## Calculated surface energy and minimum direct gap of films with (100) faces

The table lists 12 films with (100) faces with their surface energy and minimum direct gap. All values were calculated with PBE in Quantum ESPRESSO.

```
crystal       crystal structure    film  surface energy (J/m²)  minimum direct gap (eV)
YScAlN3(100)               C2/m  14.4 Å                   2.05                     0.90
TiO2(100)              P4_2/mnm  13.9 Å                   0.60                     2.22
YTaO4(100)                I-4m2   8.0 Å                   0.59                     3.99
ZrO2(100)              I4_1/amd   8.1 Å                   0.83                     4.11
Al2InP3(100)               Imm2   8.0 Å                   0.76                     1.77
Ga2SbP(100)              Pmn2_1   4.1 Å                   0.34                     1.62
AuPS4(100)                  I-4   6.6 Å                  -0.24                     1.27
SnO2(100)                  I4/m  10.8 Å                   0.76                     1.10
Al2CO(100)                 Ima2   7.9 Å                   1.50                     0.40
ZrGeO4(100)                Cmmm   6.6 Å                   0.52                     1.67
SrBr2(100)                 Pnma  17.3 Å                   0.10                     4.43
InTe(100)                I4/mcm   4.3 Å                   0.15                     0.79
```

- SrBr2(100) has the largest minimum direct gap in the table, 4.43 eV. Al2CO(100) has the smallest, 0.40 eV.
- In this table, the minimum direct gap and the surface energy show no clear relation.
- The 3 crystals that contain aluminium have a mean minimum direct gap of 1.02 eV. The others have a mean of 2.36 eV.